### Calculated bulk modulus, elastic constant C11 and transverse speed of sound for crystals that contain nitrogen

This table collects calculated values for 11 crystals that contain nitrogen. The properties shown are bulk modulus, elastic constant C11 and transverse speed of sound, and every value comes from PBEsol calculations in the unnamed plane-wave code.

```
crystal             bulk modulus (GPa)  C11 (GPa)  transverse speed of sound (km/s)
TaCrN (P4/nmm)                  324.04      610.2                             3.859
HfTi2N3 (I4/mmm)                281.88      536.5                             4.590
Nb2VCN2 (I4/mmm)                258.69      556.3                             4.636
TaSiN2 (P3m1)                   258.35      447.9                             3.841
Sc4AlN5 (R-3m)                  219.94      440.6                             6.046
Sc3GaN4 (P4/mmm)                211.60      426.8                             5.493
Sc2GaN3 (P4/mmm)                210.49      426.4                             5.332
AlN (wurtzite)                  200.66      378.7                             6.050
Y2Sc5GaN8 (P4/mmm)              196.22      363.4                             5.164
Al6AsN5 (P31m)                  166.14      298.3                             5.117
Al5GaAs3N3 (P3m1)               102.69      156.1                             3.302
```

The crystal with the highest bulk modulus is TaCrN (324.04 GPa), and the one with the lowest bulk modulus is Al5GaAs3N3 (102.69 GPa). Comparing any two crystals in the table, the one with the higher bulk modulus will usually have the higher elastic constant C11 too. This is a general pattern rather than a rule without exceptions.

One exception is given by HfTi2N3 and Nb2VCN2, with values of bulk modulus of 281.88 GPa and 258.69 GPa and values of elastic constant C11 of 536.5 GPa and 556.3 GPa. Here the crystal with the higher bulk modulus, HfTi2N3, has the lower elastic constant C11. It helps to compare groups. Among the 4 crystals that contain aluminium, the bulk modulus averages 172.36 GPa, whereas the remaining crystals average 248.75 GPa.